**Calculated elastic constant C13 and Poisson's ratio for crystals that contain niobium**

For each of 9 crystals that contain niobium, the elastic constant C13 and Poisson's ratio were calculated with PET-OMat-S in UPET 0.3.1 and entered in the table below.

```
crystal    structure  C13 (GPa)  Poisson's ratio
Nb3Co7W3         R3m        135             0.30
NbInCS           R3m         15             0.19
Hf3Nb2N5        R-3m        208             0.30
TiNb2N3        P-3m1        235             0.33
NbAlCN        P4/mmm        158             0.28
NbVN2           P3m1        200             0.43
NbMnB          P-62m        158             0.22
Ta3NbCo8         R3m        126             0.27
Sc2TaNbN4      P-6m2        116             0.20
```

The elastic constant C13 and the Poisson's ratio broadly go together: crystals whose elastic constant C13 is higher mostly have a higher Poisson's ratio. A departure from this is found for NbAlCN and Nb3Co7W3. Although the elastic constant C13 of NbAlCN is higher (158 GPa versus 135 GPa), its Poisson's ratio is lower (0.28 versus 0.30).

Calculations of this kind do not show whether all of these crystals can be made, and some of them exist only on paper.